Listed here are 11 sheets that contain selenium with their layer spacing, mean nearest-neighbour distance and energy above the bulk. The values come from calculations with SevenNet-l3i5+D3(BJ), run in SevenNet.

```
crystal        form  layer spacing (Å)  mean nearest-neighbour distance (Å)  energy above the bulk (J/m²)
Sb4Te4SeS  2 layers             9.9548                                 2.83                           0.4
In2SeS     4 layers             8.3447                                 2.60                           0.3
BiAsTeSe2  3 layers             9.3039                                 2.81                           0.3
Sb4Se3S3   2 layers             5.8573                                 2.60                           0.5
Sn4SeS7    2 layers             5.8023                                 2.59                           0.3
Mo3Se2S4   2 layers             6.1231                                 2.44                           0.5
ZnSnSe2    2 layers             7.7656                                 2.55                           0.4
ScSbTeSe2  2 layers             9.6279                                 2.79                           0.4
Sb2Se3     3 layers             9.1927                                 2.84                           0.5
WMoSe4     2 layers             6.3436                                 2.54                           0.6
WMoSe2S2   2 layers             6.1990                                 2.45                           0.6
```

Between Mo3Se2S4, at 2.44 Å, and Sb2Se3, at 2.84 Å, lie all other mean nearest-neighbour distances of the table. A larger mean nearest-neighbour distance goes, on the whole, with a larger layer spacing. Against the trend, Sb4Se3S3 combines a larger mean nearest-neighbour distance than WMoSe4 (2.60 Å versus 2.54 Å) with a smaller layer spacing (5.8573 Å versus 6.3436 Å). Close in mean nearest-neighbour distance at 2.60 Å and 2.59 Å, In2SeS and Sn4SeS7 stand well apart in layer spacing, at 8.3447 Å and 5.8023 Å.